Point defects in crystals that contain silicon: defect formation energy, density of states near the Fermi level and maximum shift of a host atom

The following 12 point defects in crystals that contain silicon are listed with their defect formation energy, density of states near the Fermi level and maximum shift of a host atom, as calculated with PBE in the unnamed program.

```
crystal,crystal structure,defect,defect formation energy (eV),DOS within 0.4 eV of the Fermi level (states/eV per atom),max. shift of a host atom (Å)
ScNbSi2,Pmc2_1,"Si interstitial, cell of 33 atoms",3.72,0.385,0.4
ZrTiSi4,F222,"Ti-on-Zr antisite, cell of 36 atoms",-0.04,0.368,0.1
Si2Ge5Sn,P3m1,"Ge vacancy (site 4 of 5), cell of 31 atoms",2.06,0.209,0.4
BaSi2,CdI2 type,"Si vacancy, cell of 53 atoms",0.82,0.365,0.3
Ni2Si,antifluorite,"Si interstitial, cell of 25 atoms",1.14,0.600,0.0
V2Mo8Si3Ge3,C2,"Ge-on-Si antisite (next to 2 Ge and 8 Mo), cell of 32 atoms",0.82,0.644,0.0
ZrTiSi2Ge2,F222,"Ge-on-Ti antisite, cell of 36 atoms",3.63,0.411,0.2
Ni5Pt3Si8,Cm,"Ni vacancy (site 4 of 4), cell of 31 atoms",1.48,0.301,0.2
Ti3MoSi8,Imm2,"Mo-on-Ti antisite (site 2 of 2), cell of 36 atoms",1.36,0.440,0.2
Co4NiSi10,C2/m,"Si interstitial, cell of 31 atoms",2.52,0.223,2.0
Si13C3,Pm,"Si interstitial, cell of 33 atoms",2.86,0.208,0.4
TaW3Si7Ge,Cm,"W vacancy (site 2 of 3), cell of 35 atoms",3.23,0.231,0.1
```

Crystals with a higher density of states near the Fermi level tend to have a smaller maximum shift of a host atom. One counterexample is the Si interstitial in ScNbSi2, whose density of states near the Fermi level of 0.385 states/eV per atom is higher than that of the W vacancy in TaW3Si7Ge (0.231 states/eV per atom), although its maximum shift of a host atom, 0.4 Å, is larger than the 0.1 Å of the W vacancy in TaW3Si7Ge.

The energies assume neutral defects and take the pure elements as the source and sink of the exchanged atoms.